# Crystals that contain oxygen, band gap, effective electron mass and effective hole mass

I calculated the band gap, effective electron mass and effective hole mass of 9 crystals that contain oxygen with revPBE, using FLEUR MaX-R8.1, and collected the results in the table below. I took the crystal structures as relaxed with PBEsol and did not relax them again. Unlike the other columns, the mean atomic mass needs no calculation beyond the formula.

| crystal | band gap (eV) | electron mass (mₑ) | hole mass (mₑ) | mean atomic mass (u) |
|---|---|---|---|---|
| ScAlO3 (R3c) | 4.788 | 3.2 | 1.1 | 24.0 |
| Y2AlGaO6 (R-3) | 5.069 | 1.8 | 1.1 | 37.1 |
| YGaO3 (R-3c) | 4.224 | 0.5 | 1.3 | 41.3 |
| ScAl2InO6 (P-3m1) | 3.081 | 0.5 | 1.6 | 31.0 |
| Ag4SO (P-43m) | 0.895 | 0.4 | 0.5 | 79.9 |
| HfSiSn2O8 (Cmmm) | 2.338 | 0.3 | 1.8 | 47.7 |
| Mg3Sn2O5 (I4/mmm) | 1.159 | 0.3 | 0.9 | 39.0 |
| Sr2ZnTeO6 (Fm-3m) | 1.547 | 0.3 | 1.1 | 46.4 |
| BaSrZnTeO6 (F-43m) | 1.267 | 0.2 | 1.2 | 51.4 |

The effective electron mass is largest for ScAlO3, at 3.2 mₑ, and smallest for BaSrZnTeO6, at 0.2 mₑ. On the whole, a larger band gap goes with a larger effective electron mass in this table. This does not hold for HfSiSn2O8 and Ag4SO: HfSiSn2O8 has the larger band gap of the two, 2.338 eV against 0.895 eV, and still the smaller effective electron mass, 0.3 mₑ against 0.4 mₑ. For the 3 crystals that contain aluminium, the effective electron mass averages 1.8 mₑ, against 0.3 mₑ for the remaining ones. I used revPBE for the band gaps, which usually come out smaller than measured values.